Computed minimum direct gap and formation energy for crystals of space group Pm that contain oxygen

The 8 crystals of space group Pm that contain oxygen in the table below were treated with PBEsol in GPAW, and their calculated minimum direct gap and formation energy are listed. The column for mean atomic mass requires no calculation, since it is fixed by the formula of each crystal.

| crystal | minimum direct gap (eV) | formation energy (eV/atom) | mean atomic mass (u) |
|---|---|---|---|
| NaCuH2O2 | 1.3 | -0.922 | 20.09 |
| HgSiH2O4 | 1.2 | -1.410 | 36.84 |
| ZnCd3Sn2O8 | 0.6 | -1.411 | 54.86 |
| SiGePb2O8 | 0.3 | -1.432 | 53.59 |
| CdSiH2O4 | 2.6 | -1.640 | 25.81 |
| ZrSnPb2O6 | 2.6 | -2.009 | 72.03 |
| ZrHf2SnO8 | 3.1 | -3.049 | 57.91 |
| Ba2Sc4ZrHfO12 | 3.5 | -3.369 | 45.81 |

The minimum direct gap broadly decreases as the formation energy increases across the table. NaCuH2O2 and SiGePb2O8 depart from this pattern: with -0.922 eV/atom against -1.432 eV/atom, NaCuH2O2 has the higher formation energy, yet its minimum direct gap of 1.3 eV is larger than the 0.3 eV found for SiGePb2O8. At 3.5 eV, the minimum direct gap of Ba2Sc4ZrHfO12 is the largest in the set. The smallest value, 0.3 eV, belongs to SiGePb2O8. The mean minimum direct gap is 3.1 eV for the 3 crystals that contain zirconium and 1.2 eV for those that do not.